Table of longitudinal speed of sound, mean nearest-neighbour distance, estimated Vickers hardness and transverse speed of sound for crystals of four elements

The table lists the longitudinal speed of sound, mean nearest-neighbour distance, estimated Vickers hardness and transverse speed of sound of 13 crystals of four elements, calculated with GFN1-xTB in tblite.

```
crystal      structure  longitudinal speed of sound (km/s)  mean nearest-neighbour distance (Å)  estimated Vickers hardness (GPa)  transverse speed of sound (km/s)
AlGaInAs3           Cm                                 4.1                                2.428                                 3                             1.947
Al2Ga2SbAs3         Pm                                 4.5                                2.454                                 4                             2.326
Al2InAsP2         Imm2                                 5.3                                2.426                                 4                             2.755
Al4In4P7N           Cm                                 5.4                                2.353                                 4                             2.816
Al6SbAs3P2        P31m                                 5.5                                2.392                                 4                             2.877
Al5Ga2As6P          Cm                                 5.1                                2.413                                 5                             2.734
Al2Ga3As4P         R3m                                 4.8                                2.432                                 5                             2.645
Al4GaAs4P          R3m                                 5.3                                2.410                                 5                             2.811
AlGa2As2P        I-4m2                                 5.0                                2.434                                 5                             2.719
AlGa2In2P5        C222                                 5.5                                2.439                                 5                             2.904
Al3Ga3AsP5          Cm                                 5.8                                2.405                                 5                             3.264
Al4Ga4P7N           Cm                                 6.2                                2.320                                 6                             3.493
B5SbAs2P2          R3m                                 8.0                                2.018                                18                             4.934
```

The longitudinal speed of sound mostly falls as the mean nearest-neighbour distance rises, being lower in crystals whose mean nearest-neighbour distance is larger. AlGa2In2P5 and Al5Ga2As6P run against the tendency. AlGa2In2P5 has the larger mean nearest-neighbour distance, 2.439 Å against 2.413 Å, yet the higher longitudinal speed of sound, 5.5 km/s against 5.1 km/s. The largest mean nearest-neighbour distance belongs to Al2Ga2SbAs3 (2.454 Å), the smallest mean nearest-neighbour distance to B5SbAs2P2 (2.018 Å).

These calculations say nothing about whether every crystal listed can be made. Some of them exist only on paper.